**Effective electron mass and volume per atom of crystals that contain copper**

All entries are calculated values: the effective electron mass and volume per atom of 14 crystals that contain copper, computed with HSE06 using the unnamed code.

\begin{tabular}{lrrr}
\hline
crystal & structure & electron mass (mₑ) & volume per atom (Å³) \\
\hline
HfZnCu2S4 & I-42m & 0.635 & 20.23 \\
AlGaCu2O4 & P2/m & 0.554 & 10.47 \\
CuCSN & R3m & 0.509 & 17.94 \\
GaCuO2 & R-3m & 0.464 & 10.98 \\
Cu2B2Te3S & C2 & 0.375 & 19.58 \\
ScZnCuSe3 & Cm & 0.332 & 24.23 \\
Cu2HgSiS4 & I-42m & 0.212 & 19.51 \\
Cu2HgSiTeSeS2 & Cm & 0.169 & 22.47 \\
Cu2HgSiSe2S2 & Fmm2 & 0.167 & 21.14 \\
Al2CuAgTe4 & I-42m & 0.152 & 29.12 \\
CdCu2SnSe2S2 & Fmm2 & 0.121 & 23.13 \\
InCuSeS & Pmm2 & 0.119 & 23.14 \\
CdCu2SnSe3S & Cm & 0.100 & 23.97 \\
Cu2HgGeTe4 & I-42m & 0.047 & 28.79 \\
\hline
\end{tabular}

Effective electron mass and volume per atom are negatively correlated in this set: crystals whose effective electron mass is larger mostly have a smaller volume per atom. One exception concerns HfZnCu2S4 and GaCuO2. The effective electron mass is larger for HfZnCu2S4 (0.635 mₑ) than for GaCuO2 (0.464 mₑ), whereas the volume per atom is larger for HfZnCu2S4 (20.23 Å³) than for GaCuO2 (10.98 Å³).

ScZnCuSe3 and Cu2HgSiSe2S2 form another such case. With 0.332 mₑ, ScZnCuSe3 has a larger effective electron mass than Cu2HgSiSe2S2 with 0.167 mₑ, but its volume per atom is larger, at 24.23 Å³ against 21.14 Å³. Averaged over the 6 crystals that contain selenium, the effective electron mass is 0.168 mₑ. For the remaining crystals the mean is 0.368 mₑ. The effective electron mass ranges from 0.047 mₑ for Cu2HgGeTe4 to 0.635 mₑ for HfZnCu2S4.